# Computed minimum direct gap, electron affinity and surface energy across films with (001) faces

This table brings together the minimum direct gap, electron affinity and surface energy of 14 films with (001) faces. The numbers come from calculations with PBE in GPAW.

| crystal | crystal structure | film | minimum direct gap (eV) | electron affinity (eV) | surface energy (J/m²) |
|---|---|---|---|---|---|
| AlInO3(001) | C2/m | 11.7 Å | 0.93 | 5.42 | 1.4 |
| Si2SnO6(001) | C2/c | 5.1 Å | 1.97 | 5.03 | 1.4 |
| AlGaS3(001) | C2/m | 6.9 Å | 2.10 | 4.77 | 0.5 |
| BiAsO4(001) | I4_1/a | 8.9 Å | 2.64 | 4.77 | 0.4 |
| AgCl(001) | rock salt | 16.9 Å | 2.21 | 4.54 | 0.1 |
| Ta3N5(001) | Cmcm | 5.2 Å | 0.86 | 4.44 | 1.8 |
| SiGeO4(001) | P2/c | 4.7 Å | 3.58 | 4.26 | 0.6 |
| TiO2(001) | P4_2/mnm | 5.9 Å | 2.72 | 4.16 | 0.9 |
| AlPO4(001) | P2_1 | 9.0 Å | 3.89 | 4.01 | 0.9 |
| NaI(001) | rock salt | 12.8 Å | 3.70 | 2.32 | 0.1 |
| KI(001) | rock salt | 14.4 Å | 3.83 | 1.89 | 0.1 |
| Sr2ZrHfO6(001) | P2_1/c | 5.9 Å | 3.22 | 1.79 | 1.0 |
| LuNbO4(001) | P2_1 | 16.0 Å | 2.62 | 1.31 | 1.7 |
| CsCl(001) | rock salt | 14.2 Å | 4.63 | 1.13 | 0.1 |

At the top of the range, the electron affinity of AlInO3(001) is largest, at 5.42 eV. At the bottom sits CsCl(001), with 1.13 eV. Sorting the table by minimum direct gap shows that the electron affinity mostly goes the other way, so a larger minimum direct gap tends to go with a smaller electron affinity. An exception to this trend shows up with SiGeO4(001) and LuNbO4(001). Although SiGeO4(001) has the larger minimum direct gap of the two (3.58 eV against 2.62 eV), its electron affinity is larger, at 4.26 eV against 1.31 eV. Averaged over the 3 crystals that contain aluminium, the electron affinity is 4.73 eV. For the others it is 3.24 eV. BiAsO4(001) and LuNbO4(001) have nearly the same minimum direct gap (2.64 eV and 2.62 eV), but their values of electron affinity differ clearly: 4.77 eV against 1.31 eV.